This table covers 13 crystals that contain silicon. Its columns hold the transverse speed of sound, elastic constant C12, Poisson's ratio and estimated Vickers hardness, which we obtain from PET-OMAD-S calculations in UPET.

```
crystal	transverse speed of sound (km/s)	C12 (GPa)	Poisson's ratio	estimated Vickers hardness (GPa)
SiC (wurtzite)	7.6	113	0.161	28.11
SiC (zinc blende)	7.3	135	0.181	26.00
Si7GeC8 (F-43m)	6.9	131	0.180	25.58
Si7SnC8 (F-43m)	6.1	134	0.207	22.09
Si5SnN8 (I-4)	5.1	190	0.297	16.39
Si5C (P3m1)	4.8	53	0.264	8.78
Si9Ge (I-4)	4.3	52	0.257	7.49
Si7Ge (P-4m2)	4.2	36	0.257	7.45
Si4GeC (P3m1)	4.2	52	0.261	8.65
Si3Ge (P-4m2)	3.9	34	0.255	7.25
Si3Ge (P3m1)	3.9	55	0.256	7.22
Si5Sn (I-4m2)	3.4	38	0.288	5.71
Si4Ge5Sn (I-4m2)	2.9	31	0.273	5.58
```

The elastic constant C12 is highest for Si5SnN8 and lowest for Si4Ge5Sn: 190 GPa against 31 GPa. The elastic constant C12 and the transverse speed of sound mostly go up together in this table.

The tendency fails for Si5SnN8 against SiC (wurtzite): the elastic constant C12 of Si5SnN8 is higher (190 GPa versus 113 GPa), and still its transverse speed of sound is lower (5.1 km/s versus 7.6 km/s). The mean elastic constant C12 comes to 56 GPa for the 7 crystals that contain germanium, against 110 GPa for the rest.